## Calculated surface energy and minimum direct gap of films that contain lithium

For 11 films that contain lithium, I calculated the surface energy and minimum direct gap with PBE, using VASP. The values are collected below.

```
crystal         crystal structure    film  surface energy (J/m²)  minimum direct gap (eV)
Li4IN(11-20)                 R-3m   7.7 Å                  0.164                      1.7
Li2CO3(001)                  C2/c  11.5 Å                  0.170                      5.1
LiGaTe2(110)                I-42d   4.5 Å                  0.241                      2.1
LiGaAsI(11-20)                R3m  12.4 Å                  0.317                      1.1
Li2S(111)            antifluorite   6.6 Å                  0.332                      3.5
LiInSe2(010)               Pna2_1  12.8 Å                  0.337                      1.8
LiC(100)                     Immm   5.4 Å                  0.495                      3.4
LiBeAs(100)                P4/nmm   9.4 Å                  0.590                      1.4
Li2SnN2(10-11)              P-3m1   5.1 Å                  0.710                      1.3
LiGeBO4(100)                  I-4   9.1 Å                  1.440                      3.3
LiAlO2(001)              P4_12_12   7.9 Å                  1.560                      3.7
```

Within this table, knowing the minimum direct gap of a crystal tells one little about its surface energy. Of the crystals listed, Li2CO3(001) has the largest minimum direct gap, at 5.1 eV, while LiGaAsI(11-20) has the smallest, at 1.1 eV. Of the crystals listed, 3 contain oxygen. Their mean minimum direct gap is 4.0 eV, while the others have a mean of 2.0 eV.